Data set of point defects in crystals that contain tellurium with substitution energy and maximum gap near the Fermi level

With PBE in GPAW, the substitution energy and maximum gap near the Fermi level were calculated for 7 point defects in crystals that contain tellurium. The table collects the results.

| crystal | crystal structure | defect | substitution energy (eV) | max. gap near the Fermi level (eV) |
|---|---|---|---|---|
| Bi2Sb2Te3S3 | – | Hf-doped, sheet, cell of 20 atoms | -2.40 | 0.79 |
| ZnCd2Te3 | P3m1 | Mg-doped, cell of 24 atoms | -0.90 | 0.72 |
| ZnCdTe2 | P3m1 | Mn-doped, cell of 36 atoms | 0.69 | 0.62 |
| Al2CdTe4 | I-4 | In-doped, cell of 35 atoms | 0.89 | 1.23 |
| PtTe2 | – | Bi-doped, sheet, cell of 36 atoms | 1.56 | 0.58 |
| Ga7Te10 | R32 | Si-doped, cell of 34 atoms | 1.56 | 0.78 |
| Mg4Te2SeS | Pm | P-doped, cell of 32 atoms | 2.56 | 1.61 |

Of all entries, P-doped Mg4Te2SeS has the largest maximum gap near the Fermi level (1.61 eV) and Bi-doped PtTe2 the smallest (0.58 eV). No clear connection between maximum gap near the Fermi level and substitution energy can be seen in these data. With maximum gap near the Fermi level values of 0.79 eV and 0.78 eV, Hf-doped Bi2Sb2Te3S3 and Si-doped Ga7Te10 are almost alike in this respect. Their substitution energy, however, differs clearly, at -2.40 eV and 1.56 eV. Neutral defects only are considered here. Their energies count atoms as exchanged with the pure elements.